Collected here are the distance to the site's neighbours, maximum gap near the Fermi level and change in volume per atom of 8 point defects in crystals that contain sodium, as obtained from PBEsol calculations in Quantum ESPRESSO.

| crystal | crystal structure | defect | mean distance to neighbours (Å) | max. gap near the Fermi level (eV) | change in volume (%) |
|---|---|---|---|---|---|
| Na2TiMoO6 | R3 | Al-doped, cell of 40 atoms | 1.90 | 1.7 | -1.90 |
| NaLiTa2O6 | R3 | W-doped, cell of 40 atoms | 1.94 | 2.6 | -0.02 |
| NaScO2 | R-3m | 7.69% Hf, +4.5% biaxial strain in the (0001) plane | 2.13 | 4.1 | 0.23 |
| RbNaH2O2 | Pm | Ag-doped, cell of 36 atoms | 2.16 | 2.5 | -5.24 |
| Na3BiO4 | Cmmm | 25% N, −0.8% biaxial strain in the (001) plane | 2.39 | 1.5 | 1.00 |
| Na2PtH6 | Fm-3m | Pb-doped, cell of 36 atoms | 2.66 | 2.3 | 1.38 |
| Na2MgZnAs2 | P-4m2 | Ag-doped, −2% biaxial strain in the (001) plane, cell of 24 atoms | 2.80 | 0.4 | 0.94 |
| Na3Sb | P6_3/mmc | Zn-doped, cell of 24 atoms | 3.35 | 0.3 | -0.92 |

Among these crystals, the largest maximum gap near the Fermi level belongs to NaScO2 with 7.69% Hf (4.1 eV) and the smallest maximum gap near the Fermi level to Zn-doped Na3Sb (0.3 eV). A tendency can be seen for the maximum gap near the Fermi level to be smaller in crystals whose distance to the site's neighbours is larger. For NaScO2 with 7.69% Hf and Al-doped Na2TiMoO6 the tendency does not hold. With 2.13 Å, the distance to the site's neighbours of NaScO2 with 7.69% Hf is larger than the 1.90 Å of Al-doped Na2TiMoO6, yet its maximum gap near the Fermi level, 4.1 eV, is larger than 1.7 eV.